## Maximum atomic spin moment and maximum gap near the Fermi level of point defects in crystals that contain carbon

Using HSE06@PBE in GPAW 26.7.0, we calculated the maximum atomic spin moment and maximum gap near the Fermi level of 13 point defects in crystals that contain carbon, and the results are listed below. Before these calculations, the crystal structures were relaxed with PBEsol.

| crystal | crystal structure | defect | max. spin moment of an atom (μB) | max. gap near the Fermi level (eV) |
|---|---|---|---|---|
| MgCO3 | R-3c | H-doped, cell of 30 atoms | 0.23 | 4.632 |
| Na2CO3 | C2/m | 12.5% B | 0.18 | 4.596 |
| CaH2CClO3 | C2/m | Li interstitial, cell of 33 atoms | 0.11 | 3.827 |
| GeC3O8 | C2 | 6.25% N | 0.28 | 3.636 |
| CO2 | Ima2 | 4.17% P | 0.35 | 3.117 |
| Si2CO6 | C2 | 25% Sb | 0.20 | 3.098 |
| ZnCdC4S4N4 | I-4 | N-on-S antisite, cell of 28 atoms | 0.19 | 2.845 |
| NaAlH2CO5 | Imma | P-doped, cell of 40 atoms | 0.29 | 2.617 |
| SnC3O8 | C2 | Ga-doped, cell of 24 atoms | 0.22 | 2.291 |
| KSrCO3F | P-6m2 | P-doped, cell of 42 atoms | 0.29 | 2.215 |
| SiC | wurtzite | H interstitial, cell of 49 atoms | 0.17 | 1.464 |
| CsBC7 | Amm2 | B vacancy, cell of 35 atoms | 0.21 | 1.251 |
| AlInTeC | R3m | In vacancy, cell of 27 atoms | 0.23 | 1.148 |

In this table, maximum gap near the Fermi level and maximum atomic spin moment show no clear relation to each other.